# The static permittivity, electronic permittivity and band gap of crystals of space group Pm-3m

This table holds calculated values of the static permittivity, electronic permittivity and band gap for 18 crystals of space group Pm-3m, obtained with PBEsol in Quantum ESPRESSO 7.5. Unlike the other values, the mean atomic mass follows from the formula and requires no calculation. Band gaps calculated with PBEsol are usually smaller than measured ones.

| crystal | static relative permittivity | electronic relative permittivity | mean atomic mass (u) | band gap (eV) |
|---|---|---|---|---|
| Rb3KF4 | 7.7 | 2.1 | 46 | 5.6 |
| Na4BrCl3 | 6.5 | 2.7 | 35 | 4.7 |
| Ba3SrF8 | 7.9 | 2.4 | 54 | 6.5 |
| Li8Se3S | 7.8 | 4.3 | 27 | 2.8 |
| Na8Se3S | 7.2 | 3.9 | 38 | 2.1 |
| CdPb3F8 | 20.0 | 3.4 | 74 | 4.1 |
| Sr3AsBr3 | 10.7 | 5.0 | 82 | 1.4 |
| Ba3SrCl8 | 7.7 | 3.0 | 65 | 5.0 |
| Sr4Te3Se | 13.4 | 6.1 | 102 | 1.6 |
| Cs3RbH4 | 11.1 | 3.2 | 61 | 1.6 |
| Li8Te3S | 8.6 | 4.9 | 39 | 2.2 |
| Rb4ICl3 | 7.4 | 2.5 | 72 | 4.3 |
| Sr4TeS3 | 14.3 | 5.2 | 72 | 2.0 |
| Sr4Se3S | 12.0 | 5.3 | 77 | 2.1 |
| SrCa3Se4 | 12.6 | 5.7 | 65 | 1.9 |
| LiAg3Br4 | 19.9 | 5.8 | 81 | 0.6 |
| Mg3H3N | 12.7 | 4.8 | 13 | 3.1 |
| Ca4TeS3 | 14.9 | 5.7 | 48 | 1.9 |

Sr4Te3Se has the highest electronic permittivity in the table, 6.1, and Rb3KF4 has the lowest, 2.1. In most cases, a crystal with a higher electronic permittivity has a smaller band gap. Compared with Cs3RbH4, Li8Te3S has a higher electronic permittivity, 4.9 against 3.2, but a band gap that is larger, 2.2 eV against 1.6 eV. Another exception appears with SrCa3Se4 and Sr3AsBr3. The electronic permittivity of SrCa3Se4 is higher, 5.7 compared with 5.0 for Sr3AsBr3, but its band gap (1.9 eV) is larger than that of Sr3AsBr3 (1.4 eV). Averaged over the 3 crystals that contain rubidium, the electronic permittivity is 2.6, compared with 4.5 for the rest.